This section reports the formation energy and effective electron mass of 11 crystals of three elements. The values were computed at the PBE level using VASP 6.6.1.

| crystal | structure | formation energy (eV/atom) | electron mass (mₑ) |
|---|---|---|---|
| AgSbS2 | R3m | −0.13 | 0.17 |
| SiGeO4 | Cc | −2.19 | 0.56 |
| Mg3CdO4 | P-4m2 | −2.21 | 0.31 |
| KLiS2 | P3m1 | −0.83 | 0.51 |
| TiCO4 | Pmn2_1 | −1.47 | 1.56 |
| Al4BiSb3 | P-4m2 | −0.10 | 0.05 |
| Si3SnO8 | R3m | −2.34 | 0.75 |
| Ge2SnS3 | Cm | −0.28 | 0.56 |
| Cs2PbF6 | Fm-3m | −2.42 | 1.26 |
| Al4Ga3As7 | R3m | −0.43 | 0.06 |
| ZnSnO2 | R3m | −1.12 | 0.48 |

The formation energy ranges from −2.42 eV/atom for Cs2PbF6 to −0.10 eV/atom for Al4BiSb3. A higher formation energy usually goes together with a smaller effective electron mass in this table. The tendency does not hold for Ge2SnS3 and Mg3CdO4. Of the two, Ge2SnS3 has the higher formation energy, at −0.28 eV/atom compared with −2.21 eV/atom. Its effective electron mass, however, is larger: 0.56 mₑ compared with 0.31 mₑ. Among the 5 entries that contain oxygen, the mean formation energy is −1.87 eV/atom. Among the other entries, it is −0.70 eV/atom.